Calculations with PBE+D3(BJ), carried out in GPAW, provided the volume per atom and density of the 7 crystals of space group P6/mmm given in the table. The mean atomic mass is given for reference and is derived from the chemical formula alone.

<table>
<tr><th>crystal</th><th>volume per atom (Å³)</th><th>density (g/cm³)</th><th>mean atomic mass (u)</th></tr>
<tr><td>WS3</td><td>27.43</td><td>4.2</td><td>70.00</td></tr>
<tr><td>BaSi2</td><td>24.39</td><td>4.4</td><td>64.50</td></tr>
<tr><td>MgCu2</td><td>13.80</td><td>6.1</td><td>50.47</td></tr>
<tr><td>NaCu2</td><td>14.58</td><td>5.7</td><td>50.03</td></tr>
<tr><td>SrSi2</td><td>22.06</td><td>3.6</td><td>47.93</td></tr>
<tr><td>LiCu2</td><td>12.12</td><td>6.1</td><td>44.68</td></tr>
<tr><td>CaSi2</td><td>19.66</td><td>2.7</td><td>32.08</td></tr>
</table>

Of the crystals listed, WS3 has the largest volume per atom (27.43 Å³) and LiCu2 the smallest volume per atom (12.12 Å³). The densities and volumes per atom in the table are broadly anticorrelated: crystals with a higher density mostly show a smaller volume per atom. An exception to this trend is WS3: its density is higher than that of CaSi2 (4.2 g/cm³ vs 2.7 g/cm³), yet its volume per atom is larger (27.43 Å³ vs 19.66 Å³). Although WS3 has the larger volume per atom, it is the denser of the two, because its atoms are heavier on average (70.00 u against 32.08 u for CaSi2).